**Computed mean nearest-neighbour distance and density of states near the Fermi level for a set of films with (010) faces**

The following table reports calculated mean nearest-neighbour distance and density of states near the Fermi level for 18 films with (010) faces, obtained with PBEsol in VASP.

| crystal | crystal structure | film | mean nearest-neighbour distance (Å) | DOS within 0.2 eV of the Fermi level (states/eV per atom) |
|---|---|---|---|---|
| NaO2(010) | Pnnm | 11.1 Å | 1.67 | 1.159 |
| TiVO4(010) | Cmmm | 6.5 Å | 1.84 | 0.245 |
| TiWO4(010) | Cmmm | 13.7 Å | 1.95 | 0.628 |
| TaAsO(010) | P2_1/c | 8.4 Å | 2.15 | 0.348 |
| Ta2SeC(010) | Imm2 | 6.4 Å | 2.21 | 0.400 |
| Ni2SiGe(010) | P2_1/m | 3.4 Å | 2.24 | 0.613 |
| CoNiSi2(010) | Pmc2_1 | 17.3 Å | 2.24 | 0.424 |
| Pt2TeS(010) | P2_1/m | 3.8 Å | 2.28 | 0.584 |
| Fe3Co2(010) | Fmmm | 7.9 Å | 2.38 | 1.143 |
| TiNi(010) | – | 10 Å, Ni at the surface | 2.43 | 1.015 |
| AgS(010) | C2/c | 8.5 Å | 2.47 | 0.628 |
| Zn4Ni3Ag(010) | Cmmm | 12.0 Å | 2.48 | 0.426 |
| Cu2Pt(010) | P2_1/m | 6.8 Å | 2.51 | 0.503 |
| TiAl4Ni(010) | Amm2 | 5.9 Å | 2.55 | 0.683 |
| Zr2ZnNiGe2(010) | Immm | 7.7 Å | 2.58 | 0.672 |
| NbW4(010) | Fmmm | 9.0 Å | 2.69 | 0.701 |
| Al3Ag(010) | R-3m | 7.2 Å | 2.75 | 0.303 |
| MgIn2(010) | C2/m | 6.5 Å | 3.16 | 0.564 |

The density of states near the Fermi level and the mean nearest-neighbour distance vary largely independently of one another in the present data. The density of states near the Fermi level of NaO2(010) (1.159 states/eV per atom) is close to that of Fe3Co2(010) (1.143 states/eV per atom), while the mean nearest-neighbour distance of NaO2(010) (1.67 Å) departs clearly from that of Fe3Co2(010) (2.38 Å). The mean nearest-neighbour distance ranges from 1.67 Å for NaO2(010) to 3.16 Å for MgIn2(010).